I ran rev-vdW-DF2 calculations in CP2K for 15 crystals of space group P4/mmm, and the table collects their volume per atom, density and density of states near the Fermi level.

| crystal | volume per atom (Å³) | density (g/cm³) | DOS within 0.2 eV of the Fermi level (states/eV per atom) |
|---|---|---|---|
| ReWO6 | 13.469 | 7.18 | 0.163 |
| Hf3TaN4 | 11.247 | 14.26 | 0.304 |
| Cd2TeSe | 26.134 | 6.85 | 0.339 |
| TiAl | 16.116 | 3.86 | 0.903 |
| Pt3Ir | 15.180 | 21.26 | 1.655 |
| CaYAsS | 23.789 | 4.12 | 0.030 |
| HfNbCN | 11.504 | 10.73 | 0.353 |
| ZrHf3N4 | 11.661 | 12.15 | 0.297 |
| TiNbCN | 10.464 | 6.62 | 0.377 |
| ZrHfC2 | 12.745 | 9.57 | 0.138 |
| Ta2PtW | 16.686 | 18.43 | 0.809 |
| ZrTiN2 | 10.893 | 6.37 | 0.415 |
| ZrNbCN | 11.826 | 7.38 | 0.369 |
| ZrSiN2 | 11.437 | 5.35 | 0.416 |
| Nb2CuRu | 15.525 | 9.37 | 0.788 |

I see no clear relation between volume per atom and density of states near the Fermi level in this table. Volume per atom ranges from 10.464 Å³ for TiNbCN up to 26.134 Å³ for Cd2TeSe. The 7 crystals that contain nitrogen have a mean volume per atom of 11.290 Å³. The others average 17.456 Å³. In the series TiNbCN 10.464 Å³, ZrNbCN 11.826 Å³, HfNbCN 11.504 Å³, only one element changes, moving down its group, but the volume per atom neither rises nor falls all the way.